We calculated the Debye temperature, shear modulus and volume per atom of 9 crystals of space group Pmmm. The method was PET-OMat-S, and the runs were done in UPET. The mean atomic mass is given by the composition. The calculations do not produce it.

```
crystal,elastic Debye temperature (K),shear modulus (GPa),volume per atom (Å³),mean atomic mass (u)
NbV2WSi8,629.16,128,13.58,50
HfNb2VO8,512.91,77,12.13,45
FeNi5,481.19,92,10.91,58
NbCoRhRu,471.28,124,13.97,89
TiAlCoIr,396.06,80,13.66,82
TaNbSi2,393.36,76,15.93,83
Fe2CoCu,367.82,52,11.43,59
Fe2CoAg,314.14,43,13.27,70
Fe2CoAu,299.34,52,13.25,92
```

The shear modulus and the Debye temperature tend to move together. A higher shear modulus usually comes with a higher Debye temperature. There can be exceptions. NbCoRhRu and HfNb2VO8 break the pattern. The shear modulus of NbCoRhRu is higher: 124 GPa against 77 GPa. But its Debye temperature is lower: 471.28 K against 512.91 K. NbV2WSi8 has the highest Debye temperature here, 629.16 K. Fe2CoAu has the lowest, 299.34 K.